# The density, Poisson's ratio and Young's modulus of crystals of space group C2/m that contain nitrogen

UPET 0.3.1 was used to compute the density, Poisson's ratio and Young's modulus of 10 crystals of space group C2/m that contain nitrogen with PET-OMAD-S. The table collects the results. One column needs no calculation. The mean atomic mass comes straight from the formula.

```
crystal	density (g/cm³)	Poisson's ratio	mean atomic mass (u)	Young's modulus (GPa)
Hf3Ti2WN6	11.85	0.281	74.9	371.4
Hf6Al2CN	11.44	0.249	115.1	201.9
Zr2Hf2CN3	10.44	0.243	74.2	372.6
Zr4TeSeN4	6.65	0.291	62.7	183.0
Sc2AlInN4	5.52	0.255	36.0	300.4
Sc2AlGaN4	5.04	0.265	30.3	318.6
LaSc6AlN8	4.84	0.251	34.2	275.5
Y2C3N6	3.60	0.312	27.1	118.2
CaMg2C3N6	2.44	0.354	17.4	77.2
Ca2MgC3N6	2.39	0.368	18.7	62.0
```

There is a clear trend. A higher Young's modulus tends to come with a lower Poisson's ratio. A few crystals may break it. Hf3Ti2WN6 and Hf6Al2CN go against the trend. The Young's modulus is 371.4 GPa for Hf3Ti2WN6 and 201.9 GPa for Hf6Al2CN. But the Poisson's ratio is 0.281 for Hf3Ti2WN6 and 0.249 for Hf6Al2CN, so it is higher for Hf3Ti2WN6. Group the crystals by whether they contain hafnium. The 3 that do have a mean Young's modulus of 315.3 GPa. The others have 190.7 GPa.